Using PBE as implemented in CP2K, the effective hole mass and band gap of 10 crystals that contain sulfur were calculated. The results are shown below. Structural relaxation had been done earlier, with PBE+D3(BJ).

| crystal | structure | hole mass (mₑ) | band gap (eV) |
|---|---|---|---|
| WTeS | C2/m | 0.93 | 0.691 |
| W2SeS3 | Cm | 0.67 | 0.885 |
| WMo3S8 | Pm | 0.66 | 0.818 |
| ZrHf3Se4S4 | P3m1 | 0.29 | 0.524 |
| W2Mo2Te3S5 | Cm | 1.14 | 1.034 |
| Mo4SeS7 | Cm | 0.73 | 0.745 |
| Hf3Sn3TeSe5S6 | P31m | 0.31 | 0.300 |
| HfSnS4 | P3m1 | 0.81 | 1.048 |
| Hf5SeS9 | P3m1 | 0.31 | 0.430 |
| W2MoSe2S4 | Cm | 0.71 | 0.889 |

Taken as a whole, the table shows a tendency for the band gap to be larger in crystals whose effective hole mass is larger. WTeS goes against this trend. Its effective hole mass is larger than that of W2SeS3, 0.93 mₑ against 0.67 mₑ. Yet its band gap is smaller, 0.691 eV against 0.885 eV. Among the 6 crystals that contain selenium, the effective hole mass averages 0.50 mₑ, while the others average 0.89 mₑ.